# Density, mean nearest-neighbour distance and estimated Vickers hardness for a set of crystals of space group P-43m

For 19 crystals of space group P-43m, the density, mean nearest-neighbour distance and estimated Vickers hardness were calculated with PET-OMat-S using UPET and are given below.

<table>
<tr><th>crystal</th><th>density (g/cm³)</th><th>mean nearest-neighbour distance (Å)</th><th>estimated Vickers hardness (GPa)</th></tr>
<tr><td>Si7Ge</td><td>2.69</td><td>2.3761</td><td>9</td></tr>
<tr><td>AlB3As4</td><td>4.55</td><td>2.1790</td><td>11</td></tr>
<tr><td>Al4PN3</td><td>2.92</td><td>2.0046</td><td>13</td></tr>
<tr><td>B4P3N</td><td>3.04</td><td>1.8008</td><td>27</td></tr>
<tr><td>Ga3AlN4</td><td>5.29</td><td>1.9305</td><td>17</td></tr>
<tr><td>InB3N4</td><td>5.17</td><td>1.7175</td><td>18</td></tr>
<tr><td>Si4Ge3C</td><td>3.85</td><td>2.1584</td><td>8</td></tr>
<tr><td>AlIn3N4</td><td>6.10</td><td>2.0258</td><td>11</td></tr>
<tr><td>SiGe4Sn3</td><td>5.04</td><td>2.5553</td><td>5</td></tr>
<tr><td>SiGe7</td><td>4.76</td><td>2.4620</td><td>7</td></tr>
<tr><td>Al3BAs4</td><td>3.88</td><td>2.2837</td><td>7</td></tr>
<tr><td>GaIn3Sb4</td><td>5.37</td><td>2.7807</td><td>3</td></tr>
<tr><td>Ga3InAs4</td><td>5.12</td><td>2.5271</td><td>5</td></tr>
<tr><td>Al3InN4</td><td>4.41</td><td>1.9533</td><td>15</td></tr>
<tr><td>Si4GeC3</td><td>3.57</td><td>2.0048</td><td>17</td></tr>
<tr><td>Ge5C3</td><td>5.63</td><td>2.0996</td><td>13</td></tr>
<tr><td>Ga4Sb3P</td><td>5.08</td><td>2.5427</td><td>5</td></tr>
<tr><td>Ga3InP4</td><td>4.19</td><td>2.4198</td><td>6</td></tr>
<tr><td>Ga3InSb4</td><td>5.32</td><td>2.7254</td><td>4</td></tr>
</table>

The estimated Vickers hardness ranges from 3 GPa for GaIn3Sb4 to 27 GPa for B4P3N. A general tendency is observed for the mean nearest-neighbour distance to fall as the estimated Vickers hardness rises. An exception is formed by Si4GeC3 and Al3InN4: Si4GeC3 has the higher estimated Vickers hardness (17 GPa against 15 GPa), yet its mean nearest-neighbour distance is larger (2.0048 Å against 1.9533 Å). In the series Ga3InP4 6 GPa, Ga3InAs4 5 GPa, Ga3InSb4 4 GPa, one element is replaced by the next one down its group, and the estimated Vickers hardness falls at each step.